Calculated with AM05 in SIESTA 5.4.2, the lattice parameter a and band gap of 8 crystals of the ReO3 type are set out below.

```
crystal	a (Å)	band gap (eV)
ScBr3	5.2559	1.765
ScCl3	4.9439	2.494
LaF3	4.6634	7.029
YF3	4.3494	7.681
LuF3	4.2771	6.747
InF3	4.1818	3.288
ScF3	4.0357	6.093
Cu3N	3.7859	0.236
```

The band gap ranges from 0.236 eV for Cu3N to 7.681 eV for YF3. In this table the band gap and the lattice parameter a show no clear relation.